Films that contain silicon: mean nearest-neighbour distance and maximum atomic spin moment

This table lists the mean nearest-neighbour distance and maximum atomic spin moment of 8 films that contain silicon, which I calculated with PBEsol in VASP 6.6.1.

\begin{tabular}{lrrrr}
\hline
crystal & crystal structure & film & mean nearest-neighbour distance (Å) & max. spin moment of an atom (μB) \\
\hline
Mo3Si3Se2O10(100) & – & 10 Å, Se at the surface & 1.8738 & 0.205 \\
CoNiPt2Si2(11-20) & R3m & 5.7 Å & 2.2864 & 1.022 \\
FeCo3Si4(001) & – & 9 Å, Fe at the surface & 2.2873 & 0.787 \\
VNiSi(110) & half-Heusler & 5.7 Å & 2.2935 & 0.456 \\
CoMoSi(110) & half-Heusler & 7.8 Å & 2.3000 & 0.000 \\
CoRuSiGe(100) & P2\_1 & 9.2 Å & 2.3209 & 0.000 \\
GdNiSi(100) & P4/nmm & 6.0 Å & 2.4598 & 6.847 \\
VSi2(0001) & – & 10 Å, V at the surface & 2.4689 & 0.987 \\
\hline
\end{tabular}

Across this table, the mean nearest-neighbour distance shows no clear dependence on the maximum atomic spin moment. I find the largest mean nearest-neighbour distance for VSi2(0001) (2.4689 Å) and the smallest mean nearest-neighbour distance for Mo3Si3Se2O10(100) (1.8738 Å).